# Crystals with the half-Heusler structure: lattice parameter a, net spin moment per atom and degree of spin polarisation near the Fermi level

The lattice parameter a, net spin moment per atom and degree of spin polarisation near the Fermi level of 13 crystals with the half-Heusler structure were computed with PBE in VASP. The table collects the results.

```
crystal   a (Å)  net moment per atom (μB)  degree of spin polarisation (%)
HfCoSi   5.7829                      0.27                               29
MnPtAs   6.0092                      1.34                               75
DyPdBi   6.7748                      1.59                               91
PdMoSi   5.9216                      0.63                               52
ErAlAu   6.6208                      0.88                               43
VPtSi    5.8185                      0.33                               99
ErPtBi   6.7791                      0.91                               81
DyPtBi   6.7792                      1.61                               91
TiVSi    6.0042                      1.15                               25
TiFeP    5.4828                      0.28                               46
CoNiSi   5.3615                      0.45                               63
NdPdBi   6.8835                      1.07                               88
AlCoNi   5.4876                      0.37                               66
```

The net spin moment per atom and the lattice parameter a tend to rise together. MnPtAs and ErPtBi go against this tendency. The net spin moment per atom of MnPtAs is larger (1.34 μB against 0.91 μB), yet its lattice parameter a is smaller (6.0092 Å against 6.7791 Å).

A second deviation occurs for DyPdBi and NdPdBi. Although the net spin moment per atom of DyPdBi is larger (1.59 μB against 1.07 μB), its lattice parameter a is smaller (6.7748 Å against 6.8835 Å). At 6.8835 Å, the lattice parameter a of NdPdBi is the largest in the set. The lattice parameter a of CoNiSi is the smallest, at 5.3615 Å. The mean lattice parameter a is 6.8041 Å over the 4 crystals that contain bismuth and 5.8321 Å over the remaining ones.